For 10 zinc-doped crystals that contain germanium, the table shows substitution energy, density of states near the Fermi level and change in volume per atom. These are results of r2SCAN calculations run in the unnamed code.

| crystal | crystal structure | defect | substitution energy (eV) | DOS within 0.4 eV of the Fermi level (states/eV per atom) | change in volume (%) |
|---|---|---|---|---|---|
| Cu2GeS3 | Imm2 | Zn-doped, cell of 30 atoms | -0.4 | 0.12 | 1.4 |
| Ni2Pt2SiGe3 | Pm | Zn-doped, cell of 32 atoms | 2.0 | 0.33 | -0.1 |
| BaMgAgGe2 | I-4m2 | Zn-doped, cell of 45 atoms | 0.6 | 0.27 | 0.1 |
| HfCo4Ge6 | I-42m | Zn-doped, cell of 33 atoms | -0.3 | 0.47 | -0.5 |
| Ac4LiHgGe2 | R-3m | Zn-doped, cell of 32 atoms | 0.4 | 0.78 | -0.7 |
| YPt2Ge2 | Cmme | Zn-doped, cell of 30 atoms | -0.3 | 0.42 | -0.2 |
| VMo4Si2Ge | I4/mcm | Zn-doped, cell of 32 atoms | -0.1 | 0.58 | -0.2 |
| W4Si7Ge | Amm2 | Zn-doped, cell of 36 atoms | 0.8 | 0.21 | 0.4 |
| TiSiGe | F222 | Zn-doped, cell of 36 atoms | 0.7 | 0.39 | 0.7 |
| Co3PdSi3Ge | R3 | Zn-doped, cell of 32 atoms | -0.8 | 0.31 | -0.3 |

Zn-doped Cu2GeS3 has the largest change in volume per atom in the table, at 1.4 %, and Zn-doped Ac4LiHgGe2 the smallest, at -0.7 %. Broadly, as the density of states near the Fermi level rises here, the change in volume per atom falls. Not every pair follows the tendency. Zn-doped TiSiGe has a higher density of states near the Fermi level than Zn-doped BaMgAgGe2 (0.39 states/eV per atom and 0.27 states/eV per atom), but its change in volume per atom is larger (0.7 % and 0.1 %).

All defects are taken as neutral, with energies referred to the pure elements as the source and sink of atoms.